### The formation energy, Young's modulus, transverse speed of sound and bulk modulus of crystals that contain niobium from calculations

In this section we compare 16 crystals that contain niobium. With MACE-MPA-0 in MACE 0.3.16, we calculate their formation energy, Young's modulus, transverse speed of sound and bulk modulus, which the table lists.

\begin{tabular}{lrrrrr}
\hline
crystal & structure & formation energy (eV/atom) & Young's modulus (GPa) & transverse speed of sound (km/s) & bulk modulus (GPa) \\
\hline
Nb6HgSn & Pm-3 & -0.038 & 163 & 2.572 & 122.0 \\
TaNbC2 & Pmm2 & -0.232 & 241 & 2.884 & 315.9 \\
HfTa3NbC5 & Cm & -0.246 & 188 & 2.369 & 271.2 \\
Nb2Se5 & Pbam & -0.427 & 15 & 1.207 & 7.3 \\
Ta3Nb3P4C2 & P-3m1 & -0.529 & 179 & 2.670 & 171.3 \\
Ta3Nb3Si4 & Amm2 & -0.626 & 323 & 3.562 & 232.7 \\
TaNb2AsP2 & Cm & -0.827 & 287 & 3.622 & 206.6 \\
Ta2Nb2AsP3 & Cm & -0.836 & 297 & 3.559 & 207.7 \\
TaNb7N8 & Fmm2 & -1.087 & 462 & 4.432 & 406.9 \\
HfNbN2 & P4/mmm & -1.387 & 254 & 2.928 & 293.6 \\
TaNbAg2O6 & R-3 & -2.038 & 183 & 3.003 & 164.2 \\
TaNb3Ga4O16 & C2 & -2.462 & 179 & 3.289 & 177.8 \\
LaNbAlPbO6 & F-43m & -2.688 & 160 & 2.799 & 190.7 \\
KSrZrNbO6 & P4/nmm & -2.973 & 202 & 4.060 & 153.4 \\
YNbSi2O8 & I-4m2 & -3.003 & 196 & 4.110 & 183.1 \\
HfTi2NbO8 & Cmm2 & -3.166 & 207 & 3.694 & 171.8 \\
\hline
\end{tabular}

The highest transverse speed of sound we find is that of TaNb7N8, 4.432 km/s, and the lowest transverse speed of sound is that of Nb2Se5, 1.207 km/s. Most crystals follow one pattern here: the higher the Young's modulus, the higher the transverse speed of sound. Ta2Nb2AsP3 does not follow this trend. Its Young's modulus is higher than that of YNbSi2O8 (297 GPa against 196 GPa), but its transverse speed of sound is lower (3.559 km/s against 4.110 km/s).